**Calculated density of states near the Fermi level and work function for films that contain silver**

Each row of the table is one of 7 films that contain silver. The columns hold density of states near the Fermi level and work function. These were obtained from calculations with r2SCAN+rVV10 in VASP 6.6.1. The structures used here come from a prior relaxation with PBE.

| crystal | crystal structure | film | DOS within 0.2 eV of the Fermi level (states/eV per atom) | work function (eV) |
|---|---|---|---|---|
| AgAuBi(111) | – | 8 Å, Ag at the surface | 0.437 | 4.623 |
| ScAg(110) | CsCl type | 7.3 Å | 1.088 | 3.667 |
| CaAg(001) | Cmcm | 11.7 Å | 0.651 | 3.184 |
| Li2AgSn(110) | F-43m | 9.3 Å | 0.388 | 4.291 |
| LiMg2Ag(110) | Heusler | 7.1 Å | 0.502 | 3.864 |
| Ag3Sn(100) | Pmmn | 4.9 Å | 0.521 | 4.488 |
| Mg4CdAg5(110) | P4/mmm | 4.8 Å | 0.450 | 3.940 |

In this table, a larger work function tends to go with a lower density of states near the Fermi level. The tendency has exceptions. Compare Ag3Sn(100) with Mg4CdAg5(110). The work function is 4.488 eV for Ag3Sn(100) and 3.940 eV for Mg4CdAg5(110), so it is larger for Ag3Sn(100). The density of states near the Fermi level is 0.521 states/eV per atom for Ag3Sn(100) and 0.450 states/eV per atom for Mg4CdAg5(110), which is higher for Ag3Sn(100). The highest density of states near the Fermi level in the table is that of ScAg(110), 1.088 states/eV per atom. The lowest is that of Li2AgSn(110), 0.388 states/eV per atom.